Crystals of space group P2/m: formation energy, shear modulus and volume per atom

We now look at 21 crystals of space group P2/m. Their formation energy, shear modulus and volume per atom, as given below, come from MACE-MPA-0 calculations carried out in MACE.

<table>
<tr><th>crystal</th><th>formation energy (eV/atom)</th><th>shear modulus (GPa)</th><th>volume per atom (Å³)</th></tr>
<tr><td>Sn4Te2SeS</td><td>-0.36</td><td>20.28</td><td>29.47</td></tr>
<tr><td>CuAuSnBi</td><td>-0.05</td><td>18.91</td><td>22.87</td></tr>
<tr><td>Si5Sn</td><td>0.08</td><td>37.67</td><td>22.66</td></tr>
<tr><td>PdPt5Sn8</td><td>-0.51</td><td>27.58</td><td>21.87</td></tr>
<tr><td>ZnNi2PdSb4</td><td>-0.24</td><td>36.38</td><td>19.73</td></tr>
<tr><td>Al5In</td><td>0.10</td><td>15.80</td><td>18.10</td></tr>
<tr><td>Zr2Ti2Al3Ga</td><td>-0.41</td><td>61.27</td><td>17.63</td></tr>
<tr><td>CoNi3Sn4</td><td>-0.18</td><td>42.62</td><td>17.51</td></tr>
<tr><td>AgAu2Pt</td><td>0.00</td><td>34.53</td><td>17.27</td></tr>
<tr><td>Ti3Al2Cu</td><td>-0.28</td><td>55.70</td><td>15.60</td></tr>
<tr><td>Ru5Si3Ge2</td><td>-0.47</td><td>101.85</td><td>13.11</td></tr>
<tr><td>Fe2CoPt</td><td>-0.05</td><td>58.46</td><td>12.92</td></tr>
<tr><td>ScAlCu2O4</td><td>-2.31</td><td>58.22</td><td>11.70</td></tr>
<tr><td>Mn2Fe3Ni5</td><td>-0.04</td><td>82.70</td><td>11.58</td></tr>
<tr><td>ZrNb2MoN4</td><td>-0.89</td><td>134.17</td><td>11.10</td></tr>
<tr><td>IrRu3O8</td><td>-1.12</td><td>77.42</td><td>10.98</td></tr>
<tr><td>Hf2TiTaN4</td><td>-1.59</td><td>114.31</td><td>10.94</td></tr>
<tr><td>Mg6SO5</td><td>-2.42</td><td>73.67</td><td>10.89</td></tr>
<tr><td>SiGeSn2O8</td><td>-1.96</td><td>113.18</td><td>10.67</td></tr>
<tr><td>Ti3GeO8</td><td>-2.83</td><td>104.45</td><td>10.44</td></tr>
<tr><td>CrFeB8</td><td>-0.25</td><td>201.25</td><td>7.29</td></tr>
</table>

The shear modulus ranges from 15.80 GPa for Al5In up to 201.25 GPa for CrFeB8. There is a general tendency for the volume per atom to be smaller in crystals whose shear modulus is higher. Compare Si5Sn with Al5In. Although the shear modulus of Si5Sn (37.67 GPa) is higher than that of Al5In (15.80 GPa), the volume per atom of Si5Sn (22.66 Å³) is larger than that of Al5In (18.10 Å³).